# Band gap and ionisation energy of films with (001) faces

Here we look at 11 films with (001) faces. Their band gap and ionisation energy were calculated with PBE in GPAW and are given in the table.

<table>
<tr><th>crystal</th><th>crystal structure</th><th>film</th><th>band gap (eV)</th><th>ionisation energy (eV)</th></tr>
<tr><td>NaCl(001)</td><td>rock salt</td><td>8.4 Å</td><td>4.982</td><td>6.731</td></tr>
<tr><td>HfO2(001)</td><td>I4_1/amd</td><td>7.9 Å</td><td>3.727</td><td>5.922</td></tr>
<tr><td>ZrGeO4(001)</td><td>I4_1/a</td><td>10.7 Å</td><td>3.624</td><td>7.498</td></tr>
<tr><td>NbInO4(001)</td><td>P2/c</td><td>10.4 Å</td><td>2.546</td><td>6.740</td></tr>
<tr><td>Al4GeO8(001)</td><td>C2/m</td><td>22.8 Å</td><td>1.964</td><td>6.591</td></tr>
<tr><td>TiO2(001)</td><td>P4_2/mnm</td><td>7.4 Å</td><td>1.539</td><td>5.686</td></tr>
<tr><td>SrTe2(001)</td><td>Pa-3</td><td>4.0 Å</td><td>1.417</td><td>4.529</td></tr>
<tr><td>Si(001)</td><td>diamond</td><td>12.3 Å, H-capped</td><td>1.123</td><td>4.993</td></tr>
<tr><td>Ge(001)</td><td>diamond</td><td>12.8 Å, H-capped</td><td>0.645</td><td>4.649</td></tr>
<tr><td>GaSb(001)</td><td>Pa-3</td><td>7.5 Å</td><td>0.376</td><td>4.403</td></tr>
<tr><td>RuP4(001)</td><td>P-1</td><td>11.7 Å</td><td>0.247</td><td>4.964</td></tr>
</table>

The highest ionisation energy belongs to ZrGeO4(001) (7.498 eV). The lowest ionisation energy belongs to GaSb(001) (4.403 eV). The ionisation energy and the band gap mostly rise together here.

Not every pair fits. ZrGeO4(001) has an ionisation energy of 7.498 eV and NaCl(001) one of 6.731 eV, so the ionisation energy of ZrGeO4(001) is higher, but the band gap of ZrGeO4(001) is smaller: 3.624 eV, compared with 4.982 eV for NaCl(001). NaCl(001) and NbInO4(001) have nearly the same ionisation energy (6.731 eV and 6.740 eV) but clearly different band gaps: 4.982 eV and 2.546 eV.